Surface energy and mean nearest-neighbour distance of films with (110) faces

Below are 11 films with (110) faces with their surface energy and mean nearest-neighbour distance. I computed every value in LAMMPS at the MEAM level.

```
crystal        crystal structure    film  surface energy (J/m²)  mean nearest-neighbour distance (Å)
LiMg(110)              CsCl type  19.4 Å                    0.6                               2.9356
Mo(110)                      bcc  13.4 Å                    2.8                               2.7250
Pt(110)                      fcc  12.6 Å                    2.2                               2.6946
NiPt(110)                 P4/mmm   9.6 Å                    2.2                               2.5922
TiCo(110)              CsCl type   8.3 Å                    2.7                               2.5003
Fe3Pd(110)                 Fm-3m   4.1 Å                    1.7                               2.4934
NiCu(110)                 P4/nmm   5.3 Å                    1.6                               2.4810
Al3CoNi2(110)             P4/mmm   6.0 Å                    1.5                               2.4349
Fe3Co2Ni(110)             P4/mmm   4.1 Å                    2.1                               2.4134
Co2Pd(110)                I4/mmm   3.7 Å                    2.0                               2.3788
AlN(110)               rock salt  10.1 Å                    2.7                               1.9998
```

The surface energy ranges from 0.6 J/m² for LiMg(110) up to 2.8 J/m² for Mo(110). The surface energy and the mean nearest-neighbour distance appear unrelated in this set of crystals.